**Computed mean nearest-neighbour distance and band gap for films with (110) faces**

Calculations with r2SCAN in GPAW gave the mean nearest-neighbour distance and band gap of 15 films with (110) faces, which are listed in the table.

```
crystal        crystal structure                    film  mean nearest-neighbour distance (Å)  band gap (eV)
RuGe(110)              CsCl type                  12.7 Å                                2.553           0.00
PtRu(110)                 P4/mmm                   7.6 Å                                2.603           0.00
VWSi2Ge2(110)             P4/mmm                   4.6 Å                                2.525           0.00
BAs(110)             zinc blende                  11.8 Å                                2.045           0.43
MgSnAs2(110)               I-42d                   6.5 Å                                2.575           0.72
BP(110)              zinc blende                   6.4 Å                                1.913           0.89
YN(110)                rock salt                  10.3 Å                                2.276           0.94
AlAs(110)            zinc blende                  12.2 Å                                2.439           1.39
GaP(110)             zinc blende                   7.8 Å                                2.345           1.56
AlP(110)             zinc blende                   7.8 Å                                2.331           1.82
SrC2(110)                 I4/mmm                  11.6 Å                                1.762           2.06
ZnS(110)             zinc blende                   7.6 Å                                2.269           3.02
Li2Se(110)          antifluorite                  17.0 Å                                2.566           3.63
NaBr(110)              rock salt                   8.4 Å                                2.874           4.46
Rb2KCl3(110)                   –  8 Å, Rb at the surface                                3.305           4.97
```

Across the entries, the band gap and the mean nearest-neighbour distance varied without a clear pattern between them.